We ran vdW-DF2 calculations in SIESTA 5.4.2 for 9 crystals of three elements and report their net spin moment per atom and Fermi velocity in the following table. The crystal structures were relaxed beforehand with PBEsol, a different method from the one used for these values. The mean atomic mass is listed for reference and follows from the formula, not from any calculation.

| crystal | mean atomic mass (u) | net moment per atom (μB) | mean Fermi velocity (×10⁵ m/s) |
|---|---|---|---|
| Mn2SeS (P3m1) | 55.2 | 2.5 | 1.623 |
| Mn2CoPd (P4/mmm) | 68.8 | 2.3 | 3.748 |
| Fe2CoNi (Pmmm) | 57.3 | 1.8 | 3.085 |
| MgCoO2 (R-3m) | 28.8 | 0.8 | 1.188 |
| KVTe2 (R3m) | 86.3 | 0.5 | 1.231 |
| KVSe2 (R3m) | 62.0 | 0.5 | 0.938 |
| KVS2 (R3m) | 38.5 | 0.5 | 0.793 |
| Co2SiGe (P4/mmm) | 54.6 | 0.3 | 2.964 |
| FeNiB2 (Amm2) | 34.0 | 0.3 | 3.579 |

Sorting by the mean atomic mass does not put the Fermi velocity in any recognisable order here. Down one group (KVS2 0.793 ×10⁵ m/s, KVSe2 0.938 ×10⁵ m/s, KVTe2 1.231 ×10⁵ m/s), the Fermi velocity increases without exception.